## Calculated density, mean nearest-neighbour distance and density of states near the Fermi level across crystals of three elements

Using PBEsol in GPAW, we calculated the density, mean nearest-neighbour distance and density of states near the Fermi level of 6 crystals of three elements, and the results are listed below.

```
crystal            density (g/cm³)  mean nearest-neighbour distance (Å)  DOS within 0.2 eV of the Fermi level (states/eV per atom)
AuBiSe4 (P2/m)                 7.9                               2.5553                                                       0.19
Al3Ni2Cu (P4mm)                5.8                               2.4490                                                       0.35
Ta2VC3 (Immm)                 12.0                               2.1585                                                       0.43
MgGaIn (I-4m2)                 4.9                               2.8504                                                       0.44
Co2AsP (P-6m2)                 7.5                               2.3151                                                       0.59
CeCo2Si2 (I4/mmm)              7.1                               2.4227                                                       1.37
```

At the top end of the mean nearest-neighbour distance range sits MgGaIn with 2.8504 Å, and at the bottom end sits Ta2VC3 with 2.1585 Å. There is a general tendency for the mean nearest-neighbour distance to be smaller in crystals whose density is higher. Exceptions exist. For AuBiSe4, the density is 7.9 g/cm³ and the mean nearest-neighbour distance 2.5553 Å, for CeCo2Si2 they are 7.1 g/cm³ and 2.4227 Å, so the density of AuBiSe4 is higher while its mean nearest-neighbour distance is larger.